For 6 crystals of two elements, we calculated the Grüneisen parameter, volume per atom and linear thermal expansion coefficient at 300 K with PBEsol, using VASP 6.6.1, and collect the results in the following table.

| crystal | Grüneisen parameter at 300 K | volume per atom (Å³) | linear thermal expansion at 300 K (×10⁻⁶/K) |
|---|---|---|---|
| CsBr (CsCl type) | 2.220 | 38.30 | 50 |
| SiSn2 (I4_1/amd) | 1.855 | 22.91 | 17 |
| NaPb (P4/mmm) | 1.712 | 27.47 | 31 |
| Hf3Ti (Cu3Au type) | 1.264 | 20.26 | 8 |
| BaPd (Cmcm) | 1.206 | 28.87 | 16 |
| MgS (R3m) | 0.531 | 22.54 | 5 |

- Looking down the table, one sees that the linear thermal expansion coefficient at 300 K mostly follows the volume per atom: crystals with a larger volume per atom usually have a larger linear thermal expansion coefficient at 300 K.
- BaPd is an exception to this trend: its volume per atom is larger than that of SiSn2 (28.87 Å³ against 22.91 Å³), yet its linear thermal expansion coefficient at 300 K is smaller (16 ×10⁻⁶/K against 17 ×10⁻⁶/K).
- Of all entries, CsBr shows the largest volume per atom, at 38.30 Å³, while Hf3Ti shows the smallest volume per atom, at 20.26 Å³.